**Crystals of space group Imm2 and their formation energy, density and volume per atom**

Calculations with MS-B86bl, run in VASP 6.6.1, provide the formation energy, density and volume per atom of the 8 crystals of space group Imm2 listed below. Mean atomic masses are fixed by the chemical formula and therefore require no calculation.

| crystal | formation energy (eV/atom) | mean atomic mass (u) | density (g/cm³) | volume per atom (Å³) |
|---|---|---|---|---|
| Hg3Te2Se | −0.2020 | 155.99 | 7.73 | 33.5 |
| Ag4Au4Sn | −0.0728 | 148.67 | 13.96 | 17.7 |
| Cd3Te2Se | −0.4857 | 111.90 | 5.56 | 33.4 |
| HfTaWC3 | −0.4527 | 96.55 | 14.36 | 11.2 |
| Zn3Te2Se | −0.4870 | 88.39 | 5.46 | 26.9 |
| HfTaMoC3 | −0.4819 | 81.90 | 12.14 | 11.2 |
| HfTaNbC3 | −0.7444 | 81.40 | 11.75 | 11.5 |
| HfTaVC3 | −0.6307 | 74.40 | 11.37 | 10.9 |

The volume per atom ranges from 10.9 Å³ for HfTaVC3 to 33.5 Å³ for Hg3Te2Se. A larger volume per atom is usually accompanied by a higher mean atomic mass in this table.

An exception is HfTaNbC3 compared with HfTaWC3. Its volume per atom is larger: 11.5 Å³ versus 11.2 Å³. Its mean atomic mass is lower: 81.40 u versus 96.55 u. For the 3 crystals that contain selenium, the volume per atom averages 31.3 Å³. The other crystals have a mean value of 12.5 Å³. A similar volume per atom does not imply a similar mean atomic mass: Hg3Te2Se and Cd3Te2Se have volumes per atom of 33.5 Å³ and 33.4 Å³ but mean atomic masses of 155.99 u and 111.90 u. The sequence Zn3Te2Se 26.9 Å³, Cd3Te2Se 33.4 Å³, Hg3Te2Se 33.5 Å³ shows the volume per atom growing with each step down the group.